Computed values of volume per atom, formation energy and minimum direct gap: crystals that contain zinc

Calculations with r2SCAN in VASP gave the volume per atom, formation energy and minimum direct gap shown here for 10 crystals that contain zinc.

| crystal | volume per atom (Å³) | formation energy (eV/atom) | minimum direct gap (eV) |
|---|---|---|---|
| Mg3Zn2CdO6 (P3m1) | 12.5 | -2.18 | 1.42 |
| Mg2ZnCdO4 (P4/mmm) | 10.7 | -2.09 | 2.97 |
| ZnCdGe4O10 (Amm2) | 11.3 | -1.65 | 2.47 |
| ZnSnO3 (Amm2) | 16.7 | -1.48 | 0.90 |
| MgZnTeSe (P3m1) | 27.8 | -0.88 | 1.00 |
| ZrZnCu2Se4 (I-4) | 23.1 | -0.77 | 1.38 |
| Zn2HgS3 (Imm2) | 21.5 | -0.71 | 1.39 |
| ZnPbSeS (P6_3mc) | 25.7 | -0.67 | 1.74 |
| ZnBeHgTe3 (Cm) | 28.4 | -0.39 | 1.35 |
| Mg3Zn3As4 (P-42m) | 21.6 | -0.32 | 0.39 |

Of all entries, ZnBeHgTe3 has the largest volume per atom, 28.4 Å³, and Mg2ZnCdO4 the smallest volume per atom, 10.7 Å³. The table shows a tendency for the formation energy to be higher in crystals whose volume per atom is larger.

The tendency does not hold in every case. Compare MgZnTeSe and Mg3Zn3As4: the former has the larger volume per atom (27.8 Å³ against 21.6 Å³), but its formation energy is lower (-0.88 eV/atom against -0.32 eV/atom). The 3 crystals that contain cadmium have a mean volume per atom of 11.5 Å³, the remaining ones a mean of 23.5 Å³.